Below you will find 12 crystals of three elements, each with its volume per atom and transverse speed of sound as calculated in UPET with PET-OMat-S+D3(BJ).

```
crystal      structure  volume per atom (Å³)  transverse speed of sound (km/s)
MgZnSe2           P3m1                24.285                              2.13
GaAlAs2          P-4m2                22.858                              2.98
KHgSb         P6_3/mmc                33.678                              1.59
La2Se2S          P-6m2                33.914                              1.56
ZnHgSe2             Cm                25.918                              1.63
AlGaRu            Fdd2                13.745                              3.39
ScIn2N3         Cmc2_1                15.245                              2.89
Y2InN3            Immm                13.884                              3.76
TiPtGe    half-Heusler                17.351                              2.21
GeSnO4            Cmmm                10.983                              3.83
Al2AsP              Pm                21.459                              3.71
Na2MgSe2          Ibam                24.408                              1.87
```

GeSnO4 has the highest transverse speed of sound in the table, at 3.83 km/s. The lowest transverse speed of sound belongs to La2Se2S, at 1.56 km/s. On the whole, the transverse speed of sound goes down as the volume per atom goes up: where the volume per atom is larger, the transverse speed of sound is mostly lower.

An example that does not fit is GaAlAs2, whose volume per atom of 22.858 Å³ is larger than the 17.351 Å³ of TiPtGe, while its transverse speed of sound, at 2.98 km/s, is higher than the 2.21 km/s of TiPtGe. If you separate out the 4 crystals that contain selenium, their mean transverse speed of sound is 1.80 km/s, compared with 3.04 km/s for the rest.